For 12 crystals that contain carbon we calculated the minimum direct gaps with optB88-vdW in VASP, and the table collects the results. The crystal structures were relaxed beforehand with PBEsol, and these calculations start from those structures. The mean atomic mass is just the formula's atomic masses averaged, so it is not an output of the calculations.

| crystal | minimum direct gap (eV) | mean atomic mass (u) |
|---|---|---|
| SiCO4 (C222_1) | 6.472 | 17.3 |
| SiC (P3m1) | 3.272 | 20.0 |
| SiC (zinc blende) | 4.693 | 20.0 |
| Al2CO (P-6m2) | 1.860 | 20.5 |
| Li4SiCS6 (C2) | 1.572 | 21.7 |
| Na4SiCS6 (C2) | 1.742 | 27.0 |
| Cu4SiCS6 (C2) | 0.827 | 40.6 |
| Lu2C2O7 (C2/m) | 4.340 | 44.2 |
| HfSiC2 (P6_3mc) | 1.117 | 57.6 |
| Cs4CuRhC4 (P-3m1) | 0.956 | 74.6 |
| Cs4AgRhC4 (P-3m1) | 0.892 | 79.0 |
| Cs4AuRhC4 (P-3m1) | 0.780 | 88.0 |

Of all the crystals here, SiCO4 has the largest minimum direct gap, at 6.472 eV, and Cs4AuRhC4 has the smallest, at 0.780 eV. In general, a larger minimum direct gap comes with a lower mean atomic mass in this table, with some exceptions. Lu2C2O7 and Li4SiCS6 go against the trend. Lu2C2O7 has the larger minimum direct gap of the two (4.340 eV versus 1.572 eV), but its mean atomic mass of 44.2 u is higher than the 21.7 u we get for Li4SiCS6. The 3 crystals that contain oxygen have a mean minimum direct gap of 4.224 eV. For the rest, the mean is 1.761 eV.